In this experiment the net spin moment per atom and formation energy of 12 crystals of space group C2/m were computed with PBE, and VASP was used for all runs. The table collects the results.

```
crystal       net moment per atom (μB)  formation energy (eV/atom)
Fe3Ag2Pd5                         1.09                        0.03
Cd4Co3                            0.54                        0.29
Ca6Ni2Sn7                         0.00                       -0.58
Ca2Mn2SbAs2                       0.00                       -0.65
Ti2FeS4                           0.31                       -1.13
Fe2Ni2Mo                          1.04                        0.06
Zr3NiSi3                          0.00                       -0.94
Fe3Ni4                            1.48                       -0.02
Nb3Co8                            0.52                       -0.09
Zn2Ga7Ni4                         0.00                       -0.25
LaMn2Ir2As12                      0.06                       -0.46
La8Co2Rh3C12                      0.00                       -0.29
```

Averaged over the 4 crystals that contain iron, the net spin moment per atom is 0.98 μB, and over the remaining ones it is 0.14 μB. In most pairs of crystals, the one with the larger net spin moment per atom also has the higher formation energy. Ti2FeS4 and Zn2Ga7Ni4 go against this tendency: Ti2FeS4 has the larger net spin moment per atom (0.31 μB against 0.00 μB), yet its formation energy is lower, -1.13 eV/atom against -0.25 eV/atom. Another case of this kind involves Fe3Ni4 and Cd4Co3. Although Fe3Ni4 has the larger net spin moment per atom of the two, 1.48 μB compared with 0.54 μB, its formation energy of -0.02 eV/atom is lower than the value of 0.29 eV/atom found for Cd4Co3.